**Crystals of four elements, band gaps**

I calculated the band gaps of 9 crystals of four elements with HSEsol, using VASP, and collected the results in the table below. The structures used here had already been relaxed with r2SCAN. Unlike the other columns, the mean atomic mass needs no calculation beyond the formula.

| crystal | band gap (eV) | mean atomic mass (u) |
|---|---|---|
| Al3Ga3PN5 (P3m1) | 0.0 | 32.6 |
| YAlIn2N4 (Ama2) | 1.7 | 50.2 |
| SrLi4CS (P-6m2) | 0.9 | 22.8 |
| LuCuHgAs2 (P3m1) | 0.2 | 117.8 |
| TiCd2SnO6 (R3) | 3.7 | 48.7 |
| Sc2TaNbO8 (C222) | 3.7 | 41.0 |
| ZrTi2Pb3O9 (Pmm2) | 3.3 | 63.5 |
| K2CuSbCl6 (Fm-3m) | 1.6 | 47.6 |
| Cd3Pb3Se4S2 (P4mm) | 0.2 | 111.6 |

The band gap and the mean atomic mass do not follow each other in any clear way here. The mean band gap comes to 3.6 eV over the 3 crystals that contain oxygen, and to 0.8 eV over all others.